The following table holds calculated elastic constant C12, mean nearest-neighbour distance and elastic constant C11 for 10 crystals that contain zirconium. We run all calculations with MACE-MPA-0 in MACE 0.3.16.

| crystal | C12 (GPa) | mean nearest-neighbour distance (Å) | C11 (GPa) |
|---|---|---|---|
| ZrZn4Sb2As2 (P4/mmm) | 36.0 | 2.69 | 79 |
| Ba2ZrSnSe6 (P4/mmm) | 21.5 | 2.85 | 82 |
| Zr2AuSe4 (spinel) | 66.4 | 2.62 | 85 |
| Sc2Zr2GaIn (P-6m2) | 85.3 | 2.91 | 140 |
| Ba2ZrHfN4 (P4mm) | 120.6 | 2.27 | 146 |
| ZrS2 (fluorite) | 71.8 | 2.71 | 163 |
| Zr5Bi3P (P6_3/mcm) | 72.6 | 2.86 | 207 |
| ZrO2 (P4_2/nmc) | 219.0 | 2.09 | 310 |
| ZrHfAl4C5 (R3m) | 142.6 | 2.09 | 366 |
| Zr5CN4 (I4/m) | 136.6 | 2.29 | 463 |

Crystals with a higher elastic constant C12 mostly have a higher elastic constant C11 as well. One departure is seen for Sc2Zr2GaIn, whose elastic constant C12 of 85.3 GPa is higher than the 71.8 GPa of ZrS2, while its elastic constant C11 of 140 GPa is lower than the 163 GPa of ZrS2. The tendency also fails for Ba2ZrHfN4 and Zr5Bi3P. Ba2ZrHfN4 reaches a higher elastic constant C12 than Zr5Bi3P, 120.6 GPa against 72.6 GPa, and still ends up with a lower elastic constant C11: 146 GPa compared with 207 GPa. These results say nothing about whether every crystal here can actually be made. Some exist only on paper.